**Formation energy and band gap of crystals of three elements**

For 10 crystals of three elements, formation energy and band gap were computed using rev-vdW-DF2 in Quantum ESPRESSO, and the results are collected below. Unlike the other columns, the mean atomic mass needs no calculation, only the formula.

```
crystal	structure	mean atomic mass (u)	formation energy (eV/atom)	band gap (eV)
WMoSe4	Pm	99.3	-0.64	0.890
PtSnS4	P-3m1	73.7	-0.49	0.534
ReMoS4	R3m	68.4	-0.71	0.000
MgP2H8	P-3m1	8.6	0.43	0.000
P2Te2Se	R-3m	79.2	0.09	0.278
ReMoTe4	Cm	132.1	-0.02	0.000
GeSb2Se4	R-3m	90.3	-0.05	0.000
TiSnSe4	P-3m1	80.4	-0.71	0.000
B2SbN3	P6_3/mcm	30.9	-0.37	0.375
MgHgS2	R3m	72.3	-0.74	0.220
```

No clear relation between band gap and formation energy shows up in this table.